A look at mean nearest-neighbour distance and band gap in films with (001) faces that contain oxygen

Using Quantum ESPRESSO 7.5 and PBE, we calculated the mean nearest-neighbour distance and band gap for 15 films with (001) faces that contain oxygen, and the table shows the results.

```
crystal       crystal structure                   film  mean nearest-neighbour distance (Å)  band gap (eV)
SiO2(001)                     –  9 Å, O at the surface                                 1.60            3.6
KClO4(001)                    –  7 Å, O at the surface                                 1.70            5.5
VO2(001)               P4_2/mnm                  7.1 Å                                 1.83            0.0
RuO2(001)                rutile                  4.7 Å                                 1.88            0.0
CaMoO4(001)              I4_1/a                 11.6 Å                                 1.89            3.3
IrO2(001)                rutile                  4.8 Å                                 1.91            0.0
ScAlO3(001)                C2/m                 12.8 Å                                 1.93            3.9
LiNiO2(001)            I4_1/amd                  6.3 Å                                 1.94            0.0
Ti2O3(001)                 Pnma                  8.2 Å                                 1.95            0.0
BaWO4(001)               I4_1/a                  6.5 Å                                 1.96            4.6
ZrHfO4(001)              P2_1/c                  5.4 Å                                 1.97            3.5
HfO2(001)                P2_1/c                  7.9 Å                                 2.00            4.4
Sr2VO4(001)              I4/mmm                 19.2 Å                                 2.12            0.0
Ba2HfO4(001)             I4/mmm                 20.4 Å                                 2.27            2.8
SrO(001)              rock salt                 10.4 Å                                 2.51            2.4
```

In this table, band gap and mean nearest-neighbour distance show no clear connection. Of all the crystals here, SrO(001) has the largest mean nearest-neighbour distance (2.51 Å) and SiO2(001) the smallest (1.60 Å).